The change in volume per atom and distance to the site's neighbours of point defects in crystals that contain oxygen from calculation

The following table gives 9 point defects in crystals that contain oxygen together with their change in volume per atom and distance to the site's neighbours, as obtained from PBEsol calculations run in Quantum ESPRESSO 7.5.

```
crystal    crystal structure                                             defect  change in volume (%)  mean distance to neighbours (Å)
Ag2O                   Pn-3m                          N-doped, cell of 24 atoms                 -0.98                             1.98
Zn2CdO3                   Cm                                           12.5% Mn                  0.57                             1.98
ZrO2                P4_2/nmc                                            6.25% P                  8.18                             2.38
ZnCdO2                  P3m1  12.5% N, −2.4% biaxial strain in the (0001) plane                  0.49                             2.08
K2TaNbO6              P4/mmm                                           16.7% Cl                 13.42                             2.28
CuAuO                   Cmme                         Co-doped, cell of 24 atoms                 -0.58                             1.81
ScAl2GaO6                 R3                         Ge-doped, cell of 40 atoms                  1.59                             2.06
RbAuO                 I4/mmm                                            8.33% F                  0.92                             2.60
LaAlO3                I4/mcm                                             25% Ba                  2.00                             2.74
```

At one end of the range is LaAlO3 with 25% Ba, whose distance to the site's neighbours is largest in the table at 2.74 Å, and at the other end is Co-doped CuAuO, whose distance to the site's neighbours is smallest, at 1.81 Å. A larger change in volume per atom and a larger distance to the site's neighbours tend to go together in these crystals, even if not every crystal fits the pattern. Look at K2TaNbO6 with 16.7% Cl and RbAuO with 8.33% F to see that the rule is not strict: K2TaNbO6 with 16.7% Cl has a larger change in volume per atom (13.42 % against 0.92 %), but a smaller distance to the site's neighbours (2.28 Å against 2.60 Å).